**Mean nearest-neighbour distance and surface energy across films with (010) faces**

The table below holds calculated values of mean nearest-neighbour distance and surface energy for 12 films with (010) faces. All of them come from PET-OMat-S+D3(BJ) runs in UPET 0.3.1.

| crystal | crystal structure | film | mean nearest-neighbour distance (Å) | surface energy (J/m²) |
|---|---|---|---|---|
| MgZn3O4(010) | Amm2 | 11.9 Å | 1.929 | 2.79 |
| MgVO3(010) | Cmcm | 15.2 Å | 1.846 | 0.99 |
| BaSbBr(010) | Fdd2 | 5.1 Å | 2.949 | 0.38 |
| ZnCdSe2(010) | Pmc2_1 | 21.6 Å | 2.503 | 0.46 |
| CeRhAs(010) | Pnma | 8.6 Å | 2.556 | 1.66 |
| AlB3As2P2(010) | Cm | 8.5 Å | 2.029 | 1.21 |
| Mg4TeSe3(010) | Cm | 10.8 Å | 2.560 | 0.53 |
| Si2N2O(010) | Cmc2_1 | 11.1 Å | 1.656 | 2.32 |
| GeSnO4(010) | Cmmm | 6.6 Å | 1.937 | 1.14 |
| GaInN2(010) | Pmc2_1 | 11.7 Å | 1.992 | 1.73 |
| FeAs2(010) | Pnnm | 14.7 Å | 2.330 | 1.75 |
| Al4As3P(010) | Cm | 6.0 Å | 2.396 | 0.95 |

A higher surface energy tends to go with a smaller mean nearest-neighbour distance. FeAs2(010) breaks the pattern relative to MgVO3(010). Its surface energy is higher (1.75 J/m² against 0.99 J/m²), and still its mean nearest-neighbour distance is larger (2.330 Å against 1.846 Å). Si2N2O(010) shows the smallest mean nearest-neighbour distance, 1.656 Å, and BaSbBr(010) the largest, 2.949 Å.